Crystals of space group P3m1 and their calculated formation energy, maximum atomic spin moment and mean nearest-neighbour distance

This table holds calculated values of the formation energy, maximum atomic spin moment and mean nearest-neighbour distance for 8 crystals of space group P3m1, obtained with PBEsol in Quantum ESPRESSO. Unlike the other values, the mean atomic mass follows from the formula and requires no calculation.

| crystal | mean atomic mass (u) | formation energy (eV/atom) | max. spin moment of an atom (μB) | mean nearest-neighbour distance (Å) |
|---|---|---|---|---|
| MnHgS2 | 79.91 | -0.297 | 4.055 | 2.42 |
| CrFeTeSe | 78.60 | -0.024 | 2.837 | 2.51 |
| MnFeNi9Pt | 69.51 | -0.069 | 3.207 | 2.46 |
| Fe2Co3Pd | 65.82 | 0.106 | 2.580 | 2.45 |
| Mn2CuSe2S | 60.57 | -0.302 | 3.848 | 2.49 |
| Zn5CuO6 | 40.54 | -1.282 | 0.286 | 1.96 |
| MnZn5O6 | 39.82 | -1.427 | 3.784 | 1.98 |
| CoCu4O5 | 39.31 | -0.510 | 2.333 | 1.89 |

The mean nearest-neighbour distance ranges from 1.89 Å for CoCu4O5 to 2.51 Å for CrFeTeSe. In most cases, a crystal with a higher mean atomic mass also has a larger mean nearest-neighbour distance. An exception is MnHgS2: its mean atomic mass of 79.91 u is higher than that of Mn2CuSe2S (60.57 u), while its mean nearest-neighbour distance of 2.42 Å is smaller than that of Mn2CuSe2S (2.49 Å).